Listed are 11 films that contain oxygen. For each, electron affinity, minimum direct gap and ionisation energy were calculated with LAK, using VASP 6.6.1. The calculations use structures previously relaxed with PBEsol.

```
crystal	crystal structure	film	electron affinity (eV)	minimum direct gap (eV)	ionisation energy (eV)
LiCoO2(11-20)	R-3m	5.6 Å	4.26	0.721	4.873
InAgO2(11-20)	R-3m	4.9 Å	4.28	0.958	5.239
TiSiO4(110)	Imm2	9.7 Å	5.42	1.000	6.420
Ta2O5(010)	Cmmm	13.0 Å	4.36	2.595	5.893
SrLaGaO4(100)	I4mm	5.8 Å	1.73	2.854	4.523
Y2ScAlO6(11-20)	P-6m2	5.3 Å	1.78	3.390	5.129
TiO2(101)	I4_1/amd	14.0 Å	4.91	3.435	7.832
ZrO2(100)	P4_2/nmc	10.8 Å	2.08	4.079	6.131
ZrHfO4(010)	P2_1/m	7.1 Å	2.08	4.141	6.166
SiO2(0001)	P3_121	5.5 Å	4.57	4.186	8.655
SrCO3(001)	Pnma	4.2 Å	0.93	4.383	5.314
```

In most cases, the higher the ionisation energy, the larger the electron affinity. SrCO3(001) and LiCoO2(11-20) do not follow this tendency. The ionisation energy of SrCO3(001) is higher (5.314 eV vs. 4.873 eV), yet its electron affinity is smaller than that of LiCoO2(11-20) (0.93 eV vs. 4.26 eV).

Ionisation energy: maximum 8.655 eV for SiO2(0001), minimum 4.523 eV for SrLaGaO4(100). InAgO2(11-20) and SrCO3(001) have nearly the same ionisation energy (5.239 eV and 5.314 eV) but clearly different electron affinity (4.28 eV and 0.93 eV).